# Formation energy, elastic constant C13, Debye temperature and elastic constant C44 of crystals of four elements

Using MACE 0.3.16 with MACE-MPA-0, we computed the formation energy, elastic constant C13, Debye temperature and elastic constant C44 of 15 crystals of four elements. The results are listed in the table.

| crystal | structure | formation energy (eV/atom) | C13 (GPa) | elastic Debye temperature (K) | C44 (GPa) |
|---|---|---|---|---|---|
| Mg2ZrTiO6 | R3 | -3.1586 | 76 | 628.71 | 68.6 |
| Li6BrClO2 | P4/mmm | -1.8398 | 36 | 564.44 | 46.3 |
| HfGe2SnO8 | I-4m2 | -2.2048 | 134 | 490.05 | 67.0 |
| Mn2Fe3CoNi4 | P4mm | -0.0171 | 121 | 446.14 | 120.8 |
| Cd2SiGeO6 | R3 | -1.8518 | 73 | 441.98 | 28.6 |
| Zn2AgBO4 | I-42m | -1.5727 | 122 | 435.34 | 68.1 |
| HfCd2SnO6 | P4/m | -2.0289 | 113 | 434.68 | 64.0 |
| Hf2SnPbO6 | P4/mmm | -2.6502 | 97 | 400.79 | 58.9 |
| NaLaSO | P4/nmm | -2.3591 | 37 | 321.83 | 22.2 |
| InSb2BrO4 | P4/mmm | -1.4802 | 26 | 304.95 | 17.0 |
| Ga2InAs2P | I-4m2 | -0.3112 | 52 | 285.22 | 41.5 |
| LiCrAsCl | P3m1 | -0.6684 | 23 | 276.74 | 16.6 |
| CuGe3TeSe3 | P4/mmm | -0.1136 | 23 | 270.65 | 20.9 |
| Al2Ga3Sb3As2 | R3m | -0.2362 | 30 | 260.05 | 23.3 |
| Mg2Zn2CdSe5 | R3m | -0.9037 | 29 | 233.06 | 15.8 |

I found that a higher elastic constant C44 usually went together with a higher Debye temperature. This did not hold for Zn2AgBO4 and Li6BrClO2. The elastic constant C44 of Zn2AgBO4 was higher, 68.1 GPa against 46.3 GPa, yet its Debye temperature was lower, 435.34 K against 564.44 K. For Mg2ZrTiO6 and Zn2AgBO4, the elastic constant C44 was nearly equal, 68.6 GPa against 68.1 GPa, yet the Debye temperature differed clearly, 628.71 K against 435.34 K.